### Crystals that contain yttrium: band gap, formation energy and minimum optical phonon frequency

This table covers 9 crystals that contain yttrium. The band gap, formation energy and minimum optical phonon frequency shown for each were calculated with PBE, with the unnamed plane-wave code as the code.

\begin{tabular}{lrrrr}
\hline
crystal & structure & band gap (eV) & formation energy (eV/atom) & min. optical phonon at Γ (cm⁻¹) \\
\hline
YScO3 & R-3c & 3.8 & -3.443 & -171 \\
LuYSc2O6 & P4/mmm & 2.5 & -2.975 & -223 \\
YSc4N5 & R-3m & 0.0 & -1.824 & 110 \\
YCd4PO4 & P4/mmm & 0.0 & -1.225 & 55 \\
YScGaN3 & C2/c & 1.0 & -1.071 & -236 \\
Y2Al8Co & P4/mmm & 0.0 & -0.456 & 109 \\
YInB2N4 & Cm & 0.7 & -0.402 & 69 \\
Y2Sc6CN & Fm-3m & 0.0 & -0.315 & 82 \\
KYAg8 & C2/m & 0.0 & -0.006 & 13 \\
\hline
\end{tabular}

The minimum optical phonon frequency is highest for YSc4N5 (110 cm⁻¹) and lowest for YScGaN3 (-236 cm⁻¹). As a rule of thumb for this table, the higher the minimum optical phonon frequency, the smaller the band gap, although the trend is not strict. The trend does not hold for YScO3 and YScGaN3. The minimum optical phonon frequency is -171 cm⁻¹ for YScO3 and -236 cm⁻¹ for YScGaN3, while the band gap is 3.8 eV for YScO3, which is larger than the 1.0 eV of YScGaN3. A negative entry in the phonon frequencies above marks an imaginary frequency. Where one appears, the structure is not stable as given.